## Computed values for crystals that contain mercury: mean nearest-neighbour distance and formation energy

The table below lists the mean nearest-neighbour distance and formation energy of 17 crystals that contain mercury, all calculated with PBEsol in VASP.

| crystal | mean nearest-neighbour distance (Å) | formation energy (eV/atom) |
|---|---|---|
| LiHgN (half-Heusler) | 2.351 | 0.2682 |
| Zn2Hg2Te2SeS (P3m1) | 2.501 | -0.3200 |
| CaHfCu7Hg3 (Pm) | 2.551 | -0.0308 |
| ZnHg3Te2Se2 (Cm) | 2.615 | -0.2361 |
| Cd4Hg2TeSe5 (P3m1) | 2.662 | -0.4110 |
| HgGeSe (P2_1/m) | 2.667 | -0.1322 |
| HgSnPbS3 (I4mm) | 2.670 | -0.3403 |
| HgZnTe2 (P6_3mc) | 2.679 | -0.2486 |
| CuAuHg2Si2 (F222) | 2.686 | 0.2280 |
| Ag6HgCl8 (Fm-3m) | 2.699 | -0.4599 |
| HgMo4Pb (C2/m) | 2.733 | 0.4032 |
| MgZnHg2Te4 (Pmm2) | 2.745 | -0.3606 |
| Cd3HgPb2Te4Se2 (Cm) | 2.746 | -0.3268 |
| MnHg (P4/mmm) | 2.817 | 0.3349 |
| Hg3SnTe2Se2 (C2/m) | 2.834 | -0.1739 |
| SrHg2As2 (I4/mmm) | 2.842 | -0.3658 |
| Ca4Li2CdHg (R-3m) | 3.251 | -0.2655 |

Of all the crystals in the table, HgMo4Pb has the highest formation energy, 0.4032 eV/atom, and Ag6HgCl8 the lowest, -0.4599 eV/atom. One looks in vain here for a clear link between the mean nearest-neighbour distance and the formation energy. It is useful to split the table. The 7 crystals that contain tellurium average -0.2967 eV/atom in formation energy, while the others average -0.0360 eV/atom.